This table reports calculated band gap and effective hole mass for 6 crystals of three elements. The calculations used PBE in Quantum ESPRESSO. Unlike the other quantities, the mean atomic mass is obtained from the formula rather than from the calculations.

| crystal | structure | mean atomic mass (u) | band gap (eV) | hole mass (mₑ) |
|---|---|---|---|---|
| Al3Sb2As | Imm2 | 66.56 | 1.03 | 0.18 |
| ZnGa2Te4 | I-4 | 102.18 | 1.03 | 0.21 |
| Ca3In2N4 | C2/c | 45.10 | 0.84 | 0.40 |
| NbAg3O4 | C2/c | 60.06 | 1.13 | 1.95 |
| ScAl3O6 | Cm | 22.19 | 4.34 | 2.45 |
| MgTiO3 | C2/m | 24.03 | 2.76 | 2.64 |

- A larger band gap generally goes with a larger effective hole mass in this set.
- Al3Sb2As and Ca3In2N4 depart from this tendency. Al3Sb2As has the larger band gap (1.03 eV against 0.84 eV), yet its effective hole mass (0.18 mₑ) is smaller than that of Ca3In2N4 (0.40 mₑ).
- ScAl3O6 has the largest band gap in the table (4.34 eV), and Ca3In2N4 the smallest band gap (0.84 eV).